Calculated band gap and electron affinity of films that contain strontium

The values in the table below are the band gap and electron affinity of 12 films that contain strontium, calculated with r2SCAN using the unnamed plane-wave code.

```
crystal              crystal structure                    film  band gap (eV)  electron affinity (eV)
SrF2(110)                     fluorite                  10.2 Å            6.3                     0.5
BaSrO2(11-20)                     R-3m                   3.8 Å            2.3                     0.9
SrO2(100)                            –  10 Å, O at the surface            3.0                     1.3
Sr3Ca2PbCl12(11-20)                  –  8 Å, Ca at the surface            4.5                     1.9
SrN6(010)                         Fddd                  11.5 Å            3.9                     1.9
SrCl2(100)                        Pnnm                   6.6 Å            5.8                     1.9
SrMg2As2(10-11)                  P-3m1                  10.1 Å            1.9                     2.1
Sr5TeSe4(100)                     I4/m                  14.9 Å            2.4                     2.1
Sr2Ca2BiSbO(100)                  I4mm                   4.8 Å            0.8                     2.3
SrCu2SiS4(100)                   I-42m                   6.1 Å            1.7                     3.3
Sr2ScBiO6(11-20)                   R-3                  11.6 Å            1.6                     4.5
SrBi2O6(11-20)                   P-31m                   5.6 Å            1.4                     6.0
```

The largest band gap belongs to SrF2(110) and the smallest band gap belongs to Sr2Ca2BiSbO(100), with values of 6.3 eV and 0.8 eV. The electron affinity tends to move opposite to the band gap, in the sense that crystals whose band gap is larger mostly have a smaller electron affinity.

An example that does not follow the pattern is Sr3Ca2PbCl12(11-20), whose band gap of 4.5 eV exceeds the 2.3 eV of BaSrO2(11-20), while the electron affinity of Sr3Ca2PbCl12(11-20) (1.9 eV) is larger than that of BaSrO2(11-20) (0.9 eV). SrCl2(100) and SrO2(100) go against it too, since SrCl2(100) has the larger band gap (5.8 eV against 3.0 eV) and yet its electron affinity is larger than that of SrO2(100) (1.9 eV against 1.3 eV). If you separate out the 3 crystals that contain bismuth, their mean band gap is 1.3 eV, against 3.5 eV for the remaining ones.